### Calculated minimum optical phonon frequency, Young's modulus and bulk modulus of crystals that contain oxygen

The following table summarises the minimum optical phonon frequency, Young's modulus and bulk modulus obtained so far for 19 crystals that contain oxygen. Every value comes from a calculation with MACE-MPA-0, run in MACE 0.3.16.

| crystal | structure | min. optical phonon at Γ (cm⁻¹) | Young's modulus (GPa) | bulk modulus (GPa) |
|---|---|---|---|---|
| RhBiSO2 | P4mm | 35.35 | 59 | 97 |
| Li2BiAsO6 | R3 | 104.47 | 64 | 65 |
| Sc2BiBrO4 | P4/mmm | 27.78 | 71 | 83 |
| Zn3SeO2 | Imm2 | 83.22 | 84 | 94 |
| ZnCdRh4O8 | F-43m | 118.45 | 116 | 162 |
| Lu2CuO4 | I4/mmm | 41.83 | 148 | 160 |
| TaRuPb2O6 | P4/mmm | -63.70 | 150 | 168 |
| Li2BiSbO6 | P4/m | -197.69 | 150 | 124 |
| BaSrZrRuO6 | Pmmm | 31.83 | 177 | 158 |
| ScNbO4 | Pmc2_1 | 104.88 | 183 | 146 |
| Ba2TaRuO6 | P4/mmm | 87.11 | 186 | 156 |
| Y2ScAlO6 | R-3 | 114.71 | 192 | 143 |
| TiV2WO8 | P2/m | -166.22 | 192 | 177 |
| BaSn2PbO6 | P4/mmm | -95.11 | 199 | 137 |
| HfSiGeSnO8 | I-4m2 | 102.24 | 201 | 198 |
| RhIr3O8 | P2/m | 98.74 | 207 | 237 |
| TaGaO4 | I4_1/amd | 130.83 | 218 | 233 |
| Zr2NbO6 | P-3m1 | 89.46 | 233 | 249 |
| HfAl2SnO6 | P4/mmm | -177.37 | 285 | 192 |

There is a general tendency for the bulk modulus to be higher where the Young's modulus is higher, even if not every crystal follows it. The comparison between BaSn2PbO6 and TaRuPb2O6 runs the other way. Although the Young's modulus of BaSn2PbO6 is higher, at 199 GPa against 150 GPa, its bulk modulus is lower, at 137 GPa against 168 GPa. Y2ScAlO6 and ZnCdRh4O8 form a further exception: Y2ScAlO6 has the higher Young's modulus of the two (192 GPa against 116 GPa), yet its bulk modulus of 143 GPa is lower than the 162 GPa of ZnCdRh4O8. For the rest of the table the mean bulk modulus is 174 GPa, whereas for the 4 crystals that contain bismuth it is 92 GPa. The bulk modulus ranges from 65 GPa for Li2BiAsO6 up to 249 GPa for Zr2NbO6.

In the phonon table below, a negative frequency stands for an imaginary one, which means the structure is not stable in this form.